# Minimum direct gaps of crystals of three elements

Here we consider 16 crystals of three elements and report their minimum direct gaps, which were calculated at the LDA level with FLEUR. Before these calculations, the crystal structures had been relaxed with r2SCAN+D3(BJ). Unlike the other columns, the mean atomic mass is fixed by the formula and needs no calculation.

\begin{tabular}{lrr}
\hline
crystal & mean atomic mass (u) & minimum direct gap (eV) \\
\hline
CdPbTe2 (R3m) & 144 & 0.84 \\
Bi2Te2S (R-3m) & 141 & 0.24 \\
Bi2Se2O (P4/nmm) & 118 & 0.72 \\
MgZnI4 (P2/m) & 100 & 2.24 \\
WSeS (R3m) & 98 & 1.72 \\
InSbSe3 (R3m) & 95 & 0.64 \\
HfSnS4 (P-3m1) & 71 & 1.53 \\
WMoS4 (P-3m1) & 68 & 1.48 \\
ZrSeS (C2/m) & 67 & 0.61 \\
ZrHfS4 (C2/m) & 66 & 0.78 \\
ZnSn5O6 (Pmm2) & 63 & 1.38 \\
ZnIn2S4 (R3m) & 60 & 0.23 \\
MgSnO2 (P4mm) & 44 & 1.98 \\
CaMg2Cl6 (C2/m) & 33 & 4.76 \\
ScHO2 (P6\_3/mmc) & 19 & 4.01 \\
B2PN (P-6m2) & 17 & 0.38 \\
\hline
\end{tabular}

Knowing the minimum direct gap of a crystal in this set says little about its mean atomic mass. The largest minimum direct gap in the table belongs to CaMg2Cl6 (4.76 eV), and the smallest to ZnIn2S4 (0.23 eV). The 3 crystals that contain magnesium have a mean minimum direct gap of 2.99 eV, compared with 1.12 eV for the rest.